We calculated the maximum gap near the Fermi level and outward shift of the neighbours of 12 nitrogen vacancies at the PBEsol level with the unnamed code. The values are listed in the table below.

| crystal | crystal structure | defect | max. gap near the Fermi level (eV) | mean outward shift of neighbours (Å) |
|---|---|---|---|---|
| Li2MnN2 | P-3m1 | N vacancy, cell of 44 atoms | 0.203 | 0.048 |
| Sc3InN4 | Cmmm | N vacancy (next to 1 In and 5 Sc), cell of 31 atoms | 0.357 | 0.045 |
| Sc7AlN8 | C2/m | N vacancy (site 2 of 4), cell of 31 atoms | 0.459 | 0.076 |
| Sc3Al3GaIn4BN12 | P3 | N vacancy (site 1 of 8), cell of 23 atoms | 0.675 | 0.511 |
| AlIn7N8 | Cm | N vacancy (site 1 of 6), cell of 31 atoms | 0.839 | 0.014 |
| Sn3N4 | P31c | N vacancy (site 3 of 4), cell of 27 atoms | 0.952 | -0.107 |
| Sc2GaInN4 | R-3m | N vacancy (next to 3 Ga and 3 Sc), cell of 31 atoms | 1.015 | 0.017 |
| ScAl2N3 | P6_3mc | N vacancy (next to 1 Al and 3 Sc), cell of 47 atoms | 1.283 | -0.057 |
| HfSi4GeN8 | Pm | N vacancy (site 8 of 8), cell of 41 atoms | 1.515 | -0.181 |
| Al3Ga2InN6 | Cm | N vacancy (site 2 of 6), cell of 35 atoms | 1.887 | -0.020 |
| Si2N2O | Cmc2_1 | N vacancy, cell of 29 atoms | 1.892 | -0.087 |
| AlN | wurtzite | N vacancy, +2.4% biaxial strain in the (0001) plane, cell of 47 atoms | 2.953 | -0.016 |

On the whole, the maximum gap near the Fermi level tends to be smaller where the outward shift of the neighbours is larger. The N vacancy in AlN and the N vacancy in Sn3N4 provide a counterexample. The outward shift of the neighbours of the N vacancy in AlN is larger (-0.016 Å against -0.107 Å), but the maximum gap near the Fermi level of the N vacancy in AlN is larger (2.953 eV against 0.952 eV). The values of outward shift of the neighbours span the interval between -0.181 Å, for the N vacancy in HfSi4GeN8, and 0.511 Å, for the N vacancy in Sc3Al3GaIn4BN12.